## Formation energy, volume per atom and density computed for crystals that contain yttrium

For 9 crystals that contain yttrium, the table reports the formation energy, volume per atom and density, computed at the MACE-MPA-0 level in MACE 0.3.16.

| crystal | structure | formation energy (eV/atom) | volume per atom (Å³) | density (g/cm³) |
|---|---|---|---|---|
| YGa3N4 | P-6m2 | −0.49 | 13.037 | 5.6 |
| Y2PBr2Cl | P4/mmm | −1.70 | 29.349 | 3.8 |
| YScB2O6 | R-3 | −3.22 | 11.195 | 3.7 |
| YGa2InN4 | I-4m2 | −0.34 | 12.147 | 6.8 |
| Y2Sc3N5 | Immm | −1.82 | 12.880 | 4.9 |
| YScAsTe | Cm | −1.41 | 25.056 | 5.6 |
| LaYAl2O6 | P3m1 | −2.91 | 12.019 | 5.2 |
| Y2SeO2 | I4/mmm | −3.14 | 17.928 | 5.3 |
| YNi2B2C | I4/mmm | −0.54 | 10.839 | 6.1 |

Values of the formation energy lie between −3.22 eV/atom, for YScB2O6, and −0.34 eV/atom, for YGa2InN4. In general, a higher formation energy is accompanied by a higher density, with some exceptions. One case that departs from this is Y2PBr2Cl, whose formation energy of −1.70 eV/atom exceeds the −3.14 eV/atom of Y2SeO2, while its density of 3.8 g/cm³ is lower than the 5.3 g/cm³ of Y2SeO2. Separating the 3 crystals that contain oxygen from the others gives mean values of the formation energy of −3.09 eV/atom and −1.05 eV/atom, respectively.